## Computed shear modulus and elastic constant C44 across crystals that contain oxygen

For 16 crystals that contain oxygen, I calculated shear modulus and elastic constant C44 with MACE-MPA-0 in MACE, and the table collects them.

```
crystal                    shear modulus (GPa)  C44 (GPa)
MgCdO2 (P4/mmm)                           63.5         70
Ba2AlRuO6 (Fm-3m)                         76.2        100
Hf8B3NO4 (R-3m)                           84.2         80
CdCo7O8 (P3m1)                            39.7         33
BaZrSeO2 (P4/mmm)                         49.3         28
CaZn5O6 (P3m1)                            15.7          3
ScAgO3 (cubic perovskite)                 29.0         13
LuScO3 (R3m)                              61.5         70
RuPbO4 (P-42_1m)                          30.3          9
SrTiAl2O6 (P-3m1)                         53.5         97
Sr3Ta2SnO9 (P4/mmm)                       72.8         55
RbAlGeO4 (P6_3)                           33.6         30
LiHgO (P4/mmm)                            30.4         19
Zn2CdO3 (P6_3mc)                          29.6         23
HfMo2SnO8 (P-4m2)                         78.6         34
Sc4Cu3AgO8 (R-3m)                         39.2         16
```

There is a tendency for elastic constant C44 and shear modulus to rise together: where the elastic constant C44 is higher, the shear modulus is usually higher too. Not every crystal follows the trend. For SrTiAl2O6 the elastic constant C44 is 97 GPa, higher than the 34 GPa of HfMo2SnO8, and still its shear modulus (53.5 GPa) is lower than that of HfMo2SnO8 (78.6 GPa). Ba2AlRuO6 has the highest elastic constant C44 here (100 GPa), and CaZn5O6 the lowest (3 GPa). Mean elastic constant C44: 76 GPa for the 3 crystals that contain aluminium, 35 GPa for all the others.